**Calculated distance to the site's neighbours and substitution energy across point defects in crystals that contain silicon**

Here are 13 point defects in crystals that contain silicon with their distance to the site's neighbours and substitution energy. None of these numbers were measured. They come from PET-OMat-S calculations run in UPET.

\begin{tabular}{lrrrr}
\hline
crystal & crystal structure & defect & mean distance to neighbours (Å) & substitution energy (eV) \\
\hline
SiCO4 & C222\_1 & Ga-doped, cell of 24 atoms & 1.8194 & -0.5 \\
Si3Ge4Sn & P3m1 & Al-doped, cell of 32 atoms & 2.4503 & -0.3 \\
NiPtSi2 & Pmn2\_1 & Fe-doped, cell of 32 atoms & 2.5683 & 0.0 \\
Ta2W2Si7Ge & Cm & Al-doped, cell of 48 atoms & 2.6917 & 0.0 \\
TiSi3C4 & P-4m2 & Hf-doped, cell of 32 atoms & 2.1270 & 0.2 \\
SrAl2Si2 & P-3m1 & Zn-doped, cell of 30 atoms & 2.5683 & 0.4 \\
Si15Ge & Amm2 & B-doped, cell of 32 atoms & 2.0994 & 0.6 \\
Zr2Hf2Si4Se3S & I4mm & Ni-doped, cell of 48 atoms & 2.6452 & 0.6 \\
W4Si7Ge & Amm2 & Zn-doped, cell of 24 atoms & 2.6642 & 1.0 \\
NiSi2 & fluorite & Re-doped, cell of 48 atoms & 2.5647 & 1.1 \\
SiGe & Cm & Mg-doped, cell of 32 atoms & 2.6112 & 1.5 \\
Si9Ge & R3m & Mg-doped, cell of 40 atoms & 2.5655 & 2.1 \\
Si3Ge3N8 & P-6 & B-doped, cell of 28 atoms & 1.6265 & 2.5 \\
\hline
\end{tabular}

Does the substitution energy follow the distance to the site's neighbours here? Not in any clear way. By distance to the site's neighbours, Zn-doped SrAl2Si2 and Mg-doped Si9Ge are almost twins, at 2.5683 Å and 2.5655 Å. By substitution energy they are not. It is 0.4 eV for Zn-doped SrAl2Si2 and 2.1 eV for Mg-doped Si9Ge.